Values of gap between filled and empty levels and maximum atomic spin moment for a set of point defects in crystals that contain potassium

Here are 8 point defects in crystals that contain potassium with their gap between filled and empty levels and maximum atomic spin moment, calculated with PBE using CP2K 2026.2. For the geometries, I used structures relaxed with r2SCAN.

```json
[
  {"crystal": "K2MoO4", "crystal structure": "spinel", "defect": "25% V", "gap between filled and empty levels (eV)": 0.081, "max. spin moment of an atom (μB)": 0.29},
  {"crystal": "KNbO3", "crystal structure": "R3m", "defect": "Ru-doped, cell of 35 atoms", "gap between filled and empty levels (eV)": 0.749, "max. spin moment of an atom (μB)": 1.78},
  {"crystal": "KTaO3", "crystal structure": "cubic perovskite", "defect": "Ta vacancy, cell of 34 atoms", "gap between filled and empty levels (eV)": 0.000, "max. spin moment of an atom (μB)": 0.67},
  {"crystal": "KNaCl2", "crystal structure": "P4/mmm", "defect": "Te-doped, cell of 32 atoms", "gap between filled and empty levels (eV)": 0.405, "max. spin moment of an atom (μB)": 0.86},
  {"crystal": "KAuS", "crystal structure": "Cmcm", "defect": "P-doped, cell of 24 atoms", "gap between filled and empty levels (eV)": 0.331, "max. spin moment of an atom (μB)": 0.69},
  {"crystal": "K2NaAlF6", "crystal structure": "Fm-3m", "defect": "Zn-doped, cell of 40 atoms", "gap between filled and empty levels (eV)": 0.401, "max. spin moment of an atom (μB)": 1.09},
  {"crystal": "KNaSe", "crystal structure": "half-Heusler", "defect": "As-doped, cell of 24 atoms", "gap between filled and empty levels (eV)": 0.000, "max. spin moment of an atom (μB)": 0.89},
  {"crystal": "KClO3", "crystal structure": "P2_1/m", "defect": "Te-doped, cell of 40 atoms", "gap between filled and empty levels (eV)": 0.794, "max. spin moment of an atom (μB)": 0.26}
]
```

For these crystals, the maximum atomic spin moment does not follow the gap between filled and empty levels in any obvious way.